We calculate mean nearest-neighbour distance and density for 10 crystals that contain phosphorus with LDA, running VASP 6.6.1, and list the results below.

| crystal | structure | mean nearest-neighbour distance (Å) | density (g/cm³) |
|---|---|---|---|
| NaAg2PS4 | I-4 | 2.2352 | 3.907 |
| MgSiP2 | I-42d | 2.3103 | 2.330 |
| CdGeP2 | I-42d | 2.3779 | 4.704 |
| Al2Ga2In3P7 | R3m | 2.3802 | 4.079 |
| Al5Sb2As2P | R3m | 2.4733 | 3.806 |
| In5AsP4 | R3m | 2.5324 | 5.070 |
| In2AsP | R3m | 2.5550 | 5.330 |
| In5SbAs2P2 | R3m | 2.5816 | 5.465 |
| Lu2GaP3 | P-6m2 | 2.6547 | 7.424 |
| Th2AsP | P4/mmm | 3.0694 | 10.629 |

Th2AsP has the largest mean nearest-neighbour distance in the table, at 3.0694 Å, and NaAg2PS4 the smallest, at 2.2352 Å. The mean nearest-neighbour distance and the density tend to rise together here: a larger mean nearest-neighbour distance usually comes with a higher density. Compare Al5Sb2As2P with CdGeP2: the mean nearest-neighbour distance of Al5Sb2As2P is larger (2.4733 Å against 2.3779 Å), and still its density is lower, at 3.806 g/cm³ against 4.704 g/cm³.